Using GPAW 26.7.0 at the PBEsol level, we obtained the effective hole mass and minimum direct gap of 6 sheets that contain sulfur, as listed below. Structural relaxation had been carried out beforehand with r2SCAN+D3(BJ).

```
crystal             form  hole mass (mₑ)  minimum direct gap (eV)
HfS2        single layer           0.229                      1.9
Hf3SeS5     single layer           0.234                      1.7
Mo4Se7S     single layer           0.607                      1.5
MoS2            2 layers           1.084                      1.6
Pt2SnSe4S2      2 layers           1.118                      1.3
GaInS2          2 layers           3.974                      1.4
```

At 1.9 eV, the minimum direct gap of HfS2 is the largest in the table. That of Pt2SnSe4S2, 1.3 eV, is the smallest. Across the table, minimum direct gap and effective hole mass broadly move in opposite directions. Exceptions do occur. MoS2 has a larger minimum direct gap than Mo4Se7S (1.6 eV against 1.5 eV), yet its effective hole mass is larger (1.084 mₑ against 0.607 mₑ).